The table lists the density of states near the Fermi level and defect formation energy of 6 point defects in crystals that contain germanium, calculated with rVV10 in the unnamed plane-wave code.

| crystal | crystal structure | defect | DOS within 0.4 eV of the Fermi level (states/eV per atom) | defect formation energy (eV) |
|---|---|---|---|---|
| InGe2SbTe5 | P3m1 | O interstitial, cell of 37 atoms | 0.347 | -0.64 |
| GaGe2SbTe5 | P3m1 | Ge-on-Sb antisite, cell of 36 atoms | 0.389 | 0.06 |
| Ge2SnSb2Te6 | R3m | Te vacancy (site 6 of 6), cell of 32 atoms | 0.337 | 1.95 |
| Sc2GeTe2Se2 | R3m | Se-on-Ge antisite, cell of 28 atoms | 0.256 | 0.75 |
| GeSn5C4 | R3m | C vacancy (site 4 of 4), cell of 29 atoms | 0.236 | -0.90 |
| Ge3Bi2Te6 | R3m | Ge vacancy (site 2 of 3), cell of 32 atoms | 0.240 | 0.89 |

The density of states near the Fermi level is highest for the Ge-on-Sb antisite in GaGe2SbTe5 and lowest for the C vacancy in GeSn5C4. In this table, the density of states near the Fermi level and the defect formation energy show no clear relation.

Separating the 3 crystals that contain antimony from the rest gives mean density of states near the Fermi level values of 0.358 states/eV per atom and 0.244 states/eV per atom, respectively. The density of states near the Fermi level is almost equal for the C vacancy in GeSn5C4 (0.236 states/eV per atom) and the Ge vacancy in Ge3Bi2Te6 (0.240 states/eV per atom), whereas the defect formation energy is -0.90 eV and 0.89 eV, respectively.